This table covers 6 crystals of space group P-3m1 that contain arsenic and gives lattice parameter a and density for each. The values come from rev-vdW-DF2 calculations run in Quantum ESPRESSO.

```
crystal    a (Å)  density (g/cm³)
Bi4As2Se3  4.202             8.01
Ge2As2Te5  4.140             6.24
GeAs4Te6S  4.044             6.03
BSbAs2     3.593             5.96
As4SeS     3.706             5.25
Ge2As2O5   3.272             5.23
```

At the top for lattice parameter a stands Bi4As2Se3, with 4.202 Å. At the bottom stands Ge2As2O5, with 3.272 Å. Where the density is higher, the lattice parameter a is mostly larger too. Compare BSbAs2 with As4SeS. The density is 5.96 g/cm³ for BSbAs2 and 5.25 g/cm³ for As4SeS. The lattice parameter a is 3.593 Å and 3.706 Å. So BSbAs2 has the higher density and yet the smaller lattice parameter a.